This table gives calculated values of formation energy and mean nearest-neighbour distance for 12 crystals of two elements. The calculations were done with PET-OMat-S in UPET.

| crystal | formation energy (eV/atom) | mean nearest-neighbour distance (Å) |
|---|---|---|
| MgZn (Pmmn) | −0.01 | 2.88 |
| Pd3Pt2 (C2/m) | −0.04 | 2.77 |
| Ru3Mo (P6_3/mmc) | −0.06 | 2.69 |
| Al7Pd3 (Im-3m) | −0.55 | 2.57 |
| MoAs (NiAs type) | −0.15 | 2.57 |
| Al2Ru (antifluorite) | −0.32 | 2.54 |
| FeGe2 (I4/mcm) | −0.06 | 2.53 |
| Ni2Cu7 (P-31m) | 0.00 | 2.52 |
| CoMo3 (Pm-3n) | 0.06 | 2.51 |
| Si5Ge3 (Pm) | 0.02 | 2.39 |
| Sn3N4 (P31c) | 0.25 | 2.05 |
| CrC2 (P6_422) | 1.11 | 1.89 |

Of the crystals in the table, MgZn has the largest mean nearest-neighbour distance, at 2.88 Å, and CrC2 has the smallest, at 1.89 Å. Broadly speaking, where the formation energy is higher, the mean nearest-neighbour distance is smaller. Not every pair follows this. The mean nearest-neighbour distance of MgZn (2.88 Å) is larger than that of Al2Ru (2.54 Å), even though MgZn has a higher formation energy, −0.01 eV/atom against −0.32 eV/atom. We see this again for Pd3Pt2 and Al7Pd3. Here Pd3Pt2 has the higher formation energy, −0.04 eV/atom compared with −0.55 eV/atom for Al7Pd3. Even so, its mean nearest-neighbour distance is larger, at 2.77 Å as opposed to 2.57 Å.